We run PBE+U calculations in VASP 6.6.1 on 8 crystals of space group Imma that contain fluorine and collect their band gap on the k-point mesh, formation energy and lattice parameter a in the table below. Zero stands for any gap under 0.1 eV. We work out the mean atomic mass from the formula, so it isn't a result of the calculations.

```
crystal	gap on the k-point mesh (eV)	mean atomic mass (u)	formation energy (eV/atom)	a (Å)
RbVAgF6	0.0	39.81	-2.69	7.531
Li2MgNiF7	2.3	20.90	-2.85	7.181
NaLiFeF4	3.3	23.11	-2.86	6.370
KZnCrF6	3.2	30.05	-2.94	7.248
RbZnCrF6	3.2	35.20	-2.95	7.320
CsVNiF6	2.4	39.61	-2.96	7.378
CsZnCrF6	3.2	40.47	-2.98	7.415
KMgMnF6	2.0	25.81	-3.23	7.189
```

If we scan the lattice parameter a column, RbVAgF6 comes out on top and NaLiFeF4 ends up at the bottom. When the lattice parameter a goes up, the mean atomic mass mostly goes up with it.

Take RbVAgF6 and CsZnCrF6. The lattice parameter a of RbVAgF6 is larger, 7.531 Å against 7.415 Å, but its mean atomic mass, 39.81 u, is lower than that of CsZnCrF6, 40.47 u. In the series KZnCrF6 7.248 Å, RbZnCrF6 7.320 Å, CsZnCrF6 7.415 Å, one element moves down its group, and the lattice parameter a climbs at every step.